**Densities of states near the Fermi level across a set of crystals of space group P2/m**

We calculated the densities of states near the Fermi level of 11 crystals of space group P2/m with PBE+rVV10L, running the calculations in VASP 6.6.1. The table gathers the results. The structures used here were relaxed beforehand with PBE+D3(BJ), another method. Note the difference in origin: the mean atomic mass follows from the formula, not from the calculations.

```
crystal	mean atomic mass (u)	DOS within 0.2 eV of the Fermi level (states/eV per atom)
Al4Te3Se3	73	0.187
Ga4Te3Se3	90	0.357
NbSnS4	57	0.444
NbSnTe4	120	0.466
NbSnSe4	88	0.474
HfTaTe4	145	0.492
ScTaSb2Cl2	90	0.497
ScTaBi2Cl2	119	0.507
TaGaTe4	127	0.513
TaPtS4	84	0.588
NbPtS4	69	0.614
```

It is worth checking whether density of states near the Fermi level and mean atomic mass are related. In this table they show no clear connection. Going down a group for one element does not always move the density of states near the Fermi level one way, as NbSnS4 0.444 states/eV per atom, NbSnSe4 0.474 states/eV per atom, NbSnTe4 0.466 states/eV per atom shows. The 3 crystals that contain selenium have a mean density of states near the Fermi level of 0.339 states/eV per atom. For the others the mean is 0.515 states/eV per atom.